## Crystals of space group I4/mmm: calculated density of states near the Fermi level and maximum atomic spin moment

The table below contains 9 crystals of space group I4/mmm, together with their density of states near the Fermi level and maximum atomic spin moment as calculated in SIESTA with PBEsol. The structures entering these calculations were taken from an earlier relaxation with r2SCAN. The mean atomic mass is given by the formula of each crystal and does not come from the calculations.

| crystal | DOS within 0.2 eV of the Fermi level (states/eV per atom) | mean atomic mass (u) | max. spin moment of an atom (μB) |
|---|---|---|---|
| Sc2NiO4 | 0.2 | 30.4 | 0.510 |
| CrIn2F4 | 0.3 | 51.1 | 3.308 |
| Ba2Fe2H2Se2O | 0.3 | 62.5 | 3.503 |
| Ba2Fe2Se2Br2O | 0.5 | 80.0 | 3.506 |
| Fe2CoPt5 | 0.8 | 143.3 | 3.142 |
| MnFe2Pt5 | 0.9 | 142.8 | 3.660 |
| Fe2NiPt5 | 1.0 | 143.2 | 3.201 |
| MnCo5Pd2 | 1.1 | 70.3 | 3.216 |
| Fe2PdPt5 | 1.1 | 149.2 | 3.270 |

Among these crystals, the maximum atomic spin moment of MnFe2Pt5 is the largest, at 3.660 μB. That of Sc2NiO4 is the smallest, at 0.510 μB. No clear connection between the maximum atomic spin moment and the density of states near the Fermi level can be seen among these crystals.